**Calculated minimum direct gap, electron affinity and ionisation energy of films with (10-10) faces**

Calculated minimum direct gap, electron affinity and ionisation energy for 11 films with (10-10) faces. Method: PBE. Code: CP2K. Relaxation was done separately, with PBEsol.

\begin{tabular}{lrrrrr}
\hline
crystal & crystal structure & film & minimum direct gap (eV) & electron affinity (eV) & ionisation energy (eV) \\
\hline
AlF3(10-10) & R-3c & 4.3 Å & 6.4 & 3.636 & 10.0 \\
LiBr(10-10) & wurtzite & 3.6 Å & 5.4 & 1.892 & 7.3 \\
BN(10-10) & wurtzite & 6.6 Å & 4.6 & 1.227 & 5.8 \\
GaF3(10-10) & R-3c & 5.7 Å & 3.8 & 5.952 & 9.7 \\
ScAl3In2N6(10-10) & P31m & 14.8 Å & 1.8 & 3.643 & 5.4 \\
CdS(10-10) & wurtzite & 10.7 Å & 1.5 & 4.351 & 5.9 \\
CuCl(10-10) & wurtzite & 9.7 Å & 1.3 & 4.115 & 5.4 \\
HgSe(10-10) & P3\_121 & 9.8 Å & 1.1 & 4.538 & 5.6 \\
BaSr2O3(10-10) & P-3m1 & 9.6 Å & 0.9 & 2.088 & 2.6 \\
Cd3Hg3TeSe2S3(10-10) & P31m & 19.3 Å & 0.5 & 4.911 & 5.4 \\
ZrCdN2(10-10) & R-3m & 3.8 Å & 0.4 & 4.215 & 4.4 \\
\hline
\end{tabular}

For ionisation energy, AlF3(10-10) is at the top with 10.0 eV and BaSr2O3(10-10) at the bottom with 2.6 eV. Crystals with a larger minimum direct gap mostly have a higher ionisation energy too. Not without exceptions. One case that does not fit: ScAl3In2N6(10-10) against HgSe(10-10). The minimum direct gap of ScAl3In2N6(10-10) is larger (1.8 eV against 1.1 eV). Its ionisation energy is lower (5.4 eV against 5.6 eV).